Change in volume per atom and distance to the site's neighbours for a set of point defects in crystals that contain sulfur

The table below lists the change in volume per atom and distance to the site's neighbours of 7 point defects in crystals that contain sulfur, all calculated with PET-OMat-S in UPET 0.3.1.

| crystal | crystal structure | defect | change in volume (%) | mean distance to neighbours (Å) |
|---|---|---|---|---|
| SnPb4S5 | R-3m | 20% Br | 6.17 | 3.30 |
| K2TiCuS4 | P-6m2 | F-doped, cell of 32 atoms | 1.62 | 3.16 |
| Cd2SeS | P-4m2 | Sb-doped, cell of 32 atoms | 1.61 | 2.75 |
| ZnCd3Se2S2 | Pm | 8.33% In, +1.2% biaxial strain in the (001) plane | 0.36 | 2.58 |
| CuInS2 | P-4m2 | Co-doped, cell of 32 atoms | 0.18 | 2.29 |
| Li3BiS3 | R3c | 25% Pb | −0.20 | 2.69 |
| Na2AgBi3S6 | C2/m | Zn-doped, cell of 24 atoms | −3.02 | 2.66 |

On the whole, a larger change in volume per atom goes along with a larger distance to the site's neighbours in this set. One pair that goes against the trend is ZnCd3Se2S2 with 8.33% In and Li3BiS3 with 25% Pb. The change in volume per atom is 0.36 % for ZnCd3Se2S2 with 8.33% In and −0.20 % for Li3BiS3 with 25% Pb, while the distance to the site's neighbours is 2.58 Å and 2.69 Å, so the distance to the site's neighbours of ZnCd3Se2S2 with 8.33% In is smaller despite its larger change in volume per atom. Looking at the distance to the site's neighbours, the extremes are SnPb4S5 with 20% Br at 3.30 Å and Co-doped CuInS2 at 2.29 Å.